Each row is one of 6 crystals of space group P-4m2 that contain copper, and the columns give its elastic constant C13 and lattice parameter a as calculated with PET-OMAD-S using UPET.

```
crystal     C13 (GPa)   a (Å)
Na2InCuP2          22  4.0648
CsGaCuAs2          20  3.9098
TiNbAl4Cu2         82  3.7971
Sc2ZnCuSi4         60  3.7316
Hf2ZnCuSi4         84  3.6643
Ti2ZnCuSi4         79  3.5771
```

Start with the extremes: the lattice parameter a is largest for Na2InCuP2, at 4.0648 Å, and smallest for Ti2ZnCuSi4, at 3.5771 Å. There is a clear tendency in the table. Crystals whose lattice parameter a is larger usually have an elastic constant C13 that is lower. Not every pair follows this. For Na2InCuP2 and CsGaCuAs2 the lattice parameter a is 4.0648 Å and 3.9098 Å, and the elastic constant C13 is 22 GPa and 20 GPa, so Na2InCuP2 has the larger lattice parameter a but the higher elastic constant C13. Averaged over the 3 crystals that contain zinc, the lattice parameter a is 3.6577 Å. The remaining crystals average 3.9239 Å.